A look at mean nearest-neighbour distance, density of states near the Fermi level and work function in films that contain niobium

For 6 films that contain niobium, we calculated the mean nearest-neighbour distance, density of states near the Fermi level and work function. The calculations used WC and were carried out in SIESTA 5.4.2.

| crystal | crystal structure | film | mean nearest-neighbour distance (Å) | DOS within 0.2 eV of the Fermi level (states/eV per atom) | work function (eV) |
|---|---|---|---|---|---|
| NbW(100) | Cmmm | 6.4 Å | 2.65 | 1.82 | 3.3 |
| Nb3GaSi3As2(100) | – | 10 Å, Ga at the surface | 2.58 | 0.77 | 4.2 |
| NbMo(100) | – | 8 Å, Mo at the surface | 2.67 | 1.14 | 3.4 |
| Nb3Si3GeAs2(100) | – | 10 Å, Ge at the surface | 2.58 | 0.54 | 4.3 |
| Nb3Si3SnAs2(100) | – | 10 Å, Sn at the surface | 2.59 | 0.51 | 4.2 |
| NbSiAs(100) | – | 10 Å, As at the surface | 2.58 | 0.49 | 4.4 |

There is a clear tendency here. The work function is usually smaller when the density of states near the Fermi level is higher. Compare Nb3Si3GeAs2(100) with Nb3Si3SnAs2(100). The density of states near the Fermi level is 0.54 states/eV per atom for Nb3Si3GeAs2(100) and 0.51 states/eV per atom for Nb3Si3SnAs2(100). The work function is 4.3 eV for Nb3Si3GeAs2(100) and 4.2 eV for Nb3Si3SnAs2(100). So Nb3Si3GeAs2(100) has the higher density of states near the Fermi level but the larger work function. Of all the crystals here, NbW(100) has the highest density of states near the Fermi level, at 1.82 states/eV per atom. NbSiAs(100) has the lowest, at 0.49 states/eV per atom.